## Arsenic-doped crystals that contain nitrogen: distance to the site's neighbours, change in volume per atom and gap between filled and empty levels

The table below lists the distance to the site's neighbours, change in volume per atom and gap between filled and empty levels of 6 arsenic-doped crystals that contain nitrogen. All values were calculated with r2SCAN+rVV10 in the unnamed code.

| crystal | crystal structure | defect | mean distance to neighbours (Å) | change in volume (%) | gap between filled and empty levels (eV) |
|---|---|---|---|---|---|
| ZnAlNO | Pmc2_1 | As-doped, cell of 32 atoms | 2.311 | 4.982 | 0.327 |
| HgCN2 | P2_1/c | As-doped, cell of 32 atoms | 1.758 | 1.862 | 0.512 |
| GaN | zinc blende | As-doped, cell of 32 atoms | 2.113 | 2.178 | 1.012 |
| ZnGaNO | Pca2_1 | As-doped, cell of 32 atoms | 2.292 | 4.583 | 1.321 |
| MnCN2 | R-3m | As-doped, cell of 32 atoms | 1.714 | 5.286 | 1.362 |
| ZnCN2 | I-42d | As-doped, cell of 32 atoms | 1.790 | 5.349 | 2.998 |

The gap between filled and empty levels spans a range from 0.327 eV for As-doped ZnAlNO up to 2.998 eV for As-doped ZnCN2, which mark the smallest and largest values in the set. Crystals with a larger gap between filled and empty levels tend to have a larger change in volume per atom as well, though the trend has exceptions. There are exceptions, As-doped GaN among them. Its gap between filled and empty levels (1.012 eV) is larger than that of As-doped ZnAlNO (0.327 eV), while its change in volume per atom (2.178 %) is smaller than that of As-doped ZnAlNO (4.982 %).